Listed here are 7 films that contain palladium together with their surface energy and mean nearest-neighbour distance. All values were obtained from MACE-MPA-0 calculations carried out in MACE.

```
crystal,crystal structure,film,surface energy (J/m²),mean nearest-neighbour distance (Å)
PdTe2(111),Pa-3,3.8 Å,0.4,2.86
SrFePdGe2(100),I-4m2,6.4 Å,1.0,2.59
AgAu2Pd(11-20),P-6m2,4.3 Å,1.0,2.79
CuPd3(100),I4/mmm,7.6 Å,1.5,2.70
Cu3Pd(311),Cu3Au type,4.4 Å,1.5,2.51
CoNiPd(110),I4mm,5.5 Å,1.8,2.46
Ni4Pd(10-11),R-3m,8.9 Å,2.2,2.44
```

There is a general tendency for the mean nearest-neighbour distance to be smaller when the surface energy is higher. Against this tendency, the mean nearest-neighbour distance of CuPd3(100) is larger than that of SrFePdGe2(100), 2.70 Å as opposed to 2.59 Å, even though CuPd3(100) has the higher surface energy of the two (1.5 J/m² as opposed to 1.0 J/m²). Of the crystals listed, PdTe2(111) has the largest mean nearest-neighbour distance, at 2.86 Å, and Ni4Pd(10-11) has the smallest, at 2.44 Å.